# Calculated values of change in volume per atom and distance to the site's neighbours for point defects in crystals that contain nitrogen

The following table contains calculated change in volume per atom and distance to the site's neighbours for 9 point defects in crystals that contain nitrogen. The calculations were done with PBE in Quantum ESPRESSO 7.5.

```
crystal   crystal structure                                           defect  change in volume (%)  mean distance to neighbours (Å)
Cu2NF                 P-4m2                                          12.5% C                  −0.3                            1.895
Al2InN3                P3m1                       Ge-doped, cell of 36 atoms                   1.3                            1.941
Ge3N4                 Fd-3m                                          12.5% C                   1.9                            2.005
NbN               NiAs type                                         5.56% Ti                  −0.6                            2.201
YSc2AlN4               C2/m  12.5% Zr, +1% biaxial strain in the (100) plane                   0.1                            2.259
GaIn3N4               P-43m                       Cd-doped, cell of 32 atoms                   2.2                            2.265
Sc4InN5                R-3m                                            20% C                   2.3                            2.345
ScN                  I4/mmm  12.5% Ge, −3% biaxial strain in the (001) plane                   5.1                            2.387
TaNb6N7               P-6m2                                          14.3% F                  11.2                            2.555
```

In general, the change in volume per atom is larger where the distance to the site's neighbours is larger, though not in every case. This does not hold for NbN with 5.56% Ti and Ge-doped Al2InN3. Although the distance to the site's neighbours of NbN with 5.56% Ti is larger (2.201 Å compared with 1.941 Å), its change in volume per atom of −0.6 % is smaller than the 1.3 % of Ge-doped Al2InN3. A similar departure occurs for YSc2AlN4 with 12.5% Zr relative to Ge3N4 with 12.5% C: the distance to the site's neighbours is larger for YSc2AlN4 with 12.5% Zr (2.259 Å versus 2.005 Å), but the change in volume per atom is smaller for YSc2AlN4 with 12.5% Zr (0.1 % versus 1.9 %). The change in volume per atom ranges from −0.6 % for NbN with 5.56% Ti to 11.2 % for TaNb6N7 with 14.3% F.